# Crystals that contain germanium compared by elastic constant C11, longitudinal speed of sound, elastic constant C44 and elastic constant C13

The table covers 15 crystals that contain germanium. For each one it lists the elastic constant C11, longitudinal speed of sound, elastic constant C44 and elastic constant C13, as calculated in VASP with PBEsol.

```json
[
  {"crystal": "Ir3Ge (I4/mcm)", "C11 (GPa)": 492, "longitudinal speed of sound (km/s)": 5.02, "C44 (GPa)": 113, "C13 (GPa)": 230},
  {"crystal": "Si3Ge3N8 (R3)", "C11 (GPa)": 424, "longitudinal speed of sound (km/s)": 9.10, "C44 (GPa)": 106, "C13 (GPa)": 114},
  {"crystal": "Co4Si3Ge (R3)", "C11 (GPa)": 382, "longitudinal speed of sound (km/s)": 7.14, "C44 (GPa)": 115, "C13 (GPa)": 149},
  {"crystal": "Ti2SiGeO8 (I-4m2)", "C11 (GPa)": 365, "longitudinal speed of sound (km/s)": 8.85, "C44 (GPa)": 95, "C13 (GPa)": 171},
  {"crystal": "ZrHfGe2O8 (P-4m2)", "C11 (GPa)": 319, "longitudinal speed of sound (km/s)": 6.55, "C44 (GPa)": 42, "C13 (GPa)": 139},
  {"crystal": "MgGeN2 (R3m)", "C11 (GPa)": 261, "longitudinal speed of sound (km/s)": 7.33, "C44 (GPa)": 53, "C13 (GPa)": 60},
  {"crystal": "ZrPtGe2 (P4/nmm)", "C11 (GPa)": 228, "longitudinal speed of sound (km/s)": 4.86, "C44 (GPa)": 87, "C13 (GPa)": 95},
  {"crystal": "Pt2SiGe (P4mm)", "C11 (GPa)": 219, "longitudinal speed of sound (km/s)": 4.51, "C44 (GPa)": 78, "C13 (GPa)": 134},
  {"crystal": "Mg3ZnGe2O8 (P-3m1)", "C11 (GPa)": 165, "longitudinal speed of sound (km/s)": 6.46, "C44 (GPa)": 54, "C13 (GPa)": 66},
  {"crystal": "SrZnCuGe2 (I-4m2)", "C11 (GPa)": 141, "longitudinal speed of sound (km/s)": 4.53, "C44 (GPa)": 43, "C13 (GPa)": 47},
  {"crystal": "GeSn2S3 (P-3m1)", "C11 (GPa)": 112, "longitudinal speed of sound (km/s)": 4.76, "C44 (GPa)": 59, "C13 (GPa)": 50},
  {"crystal": "SiGeSn2 (P-4m2)", "C11 (GPa)": 107, "longitudinal speed of sound (km/s)": 4.48, "C44 (GPa)": 43, "C13 (GPa)": 40},
  {"crystal": "Ge3SnTe4 (R-3m)", "C11 (GPa)": 103, "longitudinal speed of sound (km/s)": 4.03, "C44 (GPa)": 62, "C13 (GPa)": 39},
  {"crystal": "Ge2SnTe3 (P3m1)", "C11 (GPa)": 96, "longitudinal speed of sound (km/s)": 3.59, "C44 (GPa)": 41, "C13 (GPa)": 27},
  {"crystal": "Cd2GeO4 (I-42d)", "C11 (GPa)": 93, "longitudinal speed of sound (km/s)": 4.15, "C44 (GPa)": 34, "C13 (GPa)": 65}
]
```

You will see that longitudinal speed of sound and elastic constant C11 tend to rise together: where the longitudinal speed of sound is higher, the elastic constant C11 is mostly higher as well. A counterexample is MgGeN2, which has a higher longitudinal speed of sound than Ir3Ge (7.33 km/s against 5.02 km/s) and still an elastic constant C11 that is lower (261 GPa against 492 GPa). If we split the table, the 4 crystals that contain tin average 4.21 km/s in longitudinal speed of sound, and the rest average 6.23 km/s. If we sort the table by longitudinal speed of sound, Si3Ge3N8 comes out on top with 9.10 km/s and Ge2SnTe3 at the bottom with 3.59 km/s.